Band gap and effective hole mass of crystals that contain oxygen

The table below gives the band gap and effective hole mass of 7 crystals that contain oxygen. All values come from SCAN calculations carried out in GPAW 26.7.0. We take the crystal structures from relaxations carried out beforehand with PBE.

```
crystal            band gap (eV)  hole mass (mₑ)
HfSiO4 (Cmmm)                2.4            1.72
HfSnO4 (Cmmm)                2.7            1.75
KAs4IO6 (P6/mmm)             2.8            1.10
SrZrTiPbO6 (Pmm2)            2.8            0.58
Sr2ZrTiO6 (Fm-3m)            2.9            1.27
Ca2ZrTiO6 (Fm-3m)            3.0            1.27
LiNbO3 (R-3c)                3.0            1.88
```

Knowing the effective hole mass of a crystal in this table tells little about its band gap. The mean band gap is 2.9 eV among the 3 crystals that contain zirconium and 2.7 eV among the others. The calculations say nothing about whether all of these crystals can be made. Some of them are purely hypothetical.